Calculated values of density and volume per atom follow for 13 crystals of space group P2. Method: PBE. Program: VASP. Mean atomic mass is not a calculated result. It follows from the formula.

\begin{tabular}{lrrr}
\hline
crystal & density (g/cm³) & volume per atom (Å³) & mean atomic mass (u) \\
\hline
ZnS7 & 1.75 & 34.3 & 36 \\
Mg3ZnTe4 & 4.04 & 33.3 & 81 \\
Sn & 6.92 & 28.5 & 119 \\
In5Sb2As3 & 6.39 & 27.1 & 104 \\
In3SbAs2 & 6.58 & 25.9 & 103 \\
Mg5CdS6 & 3.20 & 18.4 & 36 \\
TaPbO4 & 8.90 & 14.1 & 75 \\
Si2SnB3 & 4.20 & 13.6 & 35 \\
Si5O12 & 2.45 & 13.2 & 20 \\
Si2N & 3.09 & 12.6 & 23 \\
AlN & 2.76 & 12.3 & 20 \\
HfSi3O8 & 6.06 & 8.9 & 33 \\
BeH2 & 0.71 & 8.6 & 4 \\
\hline
\end{tabular}

Crystals with a larger volume per atom mostly have a higher mean atomic mass as well. ZnS7 goes against this. Its volume per atom is larger than that of In3SbAs2 (34.3 Å³ against 25.9 Å³), yet its mean atomic mass is lower (36 u against 103 u). Among the crystals, the 4 that contain silicon average 12.1 Å³ in volume per atom. The others average 22.5 Å³. The smallest volume per atom is that of BeH2, 8.6 Å³. The largest is that of ZnS7, 34.3 Å³.